### Computed work function and density of states near the Fermi level for films with (101) faces

The table that follows reports the work function and density of states near the Fermi level of 9 films with (101) faces, each calculated with r2SCAN in GPAW 26.7.0. Before these calculations, the structures had been relaxed with PBEsol.

| crystal | crystal structure | film | work function (eV) | DOS within 0.2 eV of the Fermi level (states/eV per atom) |
|---|---|---|---|---|
| Sc2Sb(101) | – | 7 Å, Sc at the surface | 2.50 | 1.06 |
| YScSb(101) | – | 7 Å, Y at the surface | 3.10 | 1.45 |
| LuScSb(101) | – | 7 Å, Lu at the surface | 3.32 | 1.36 |
| Zr2Ir(101) | I4/mcm | 6.4 Å | 3.83 | 1.08 |
| BaNi2As2(101) | I4/mmm | 11.6 Å | 4.21 | 0.63 |
| PtGe4(101) | P4/nbm | 7.6 Å | 4.47 | 0.27 |
| TaP4(101) | P4/mmm | 5.4 Å | 4.75 | 0.38 |
| TlCu2Se2(101) | I4/mmm | 11.0 Å | 5.35 | 0.43 |
| CuO(101) | P4_2/mmc | 7.6 Å | 5.45 | 0.68 |

The density of states near the Fermi level ranges from 0.27 states/eV per atom for PtGe4(101) up to 1.45 states/eV per atom for YScSb(101). The work function and the density of states near the Fermi level largely run against each other, so a larger work function mostly comes with a lower density of states near the Fermi level. An exception is CuO(101): its work function is larger than that of PtGe4(101) (5.45 eV against 4.47 eV), yet its density of states near the Fermi level is higher (0.68 states/eV per atom against 0.27 states/eV per atom). Averaged over the 3 crystals that contain antimony, the density of states near the Fermi level is 1.29 states/eV per atom, compared with 0.58 states/eV per atom for the remaining ones.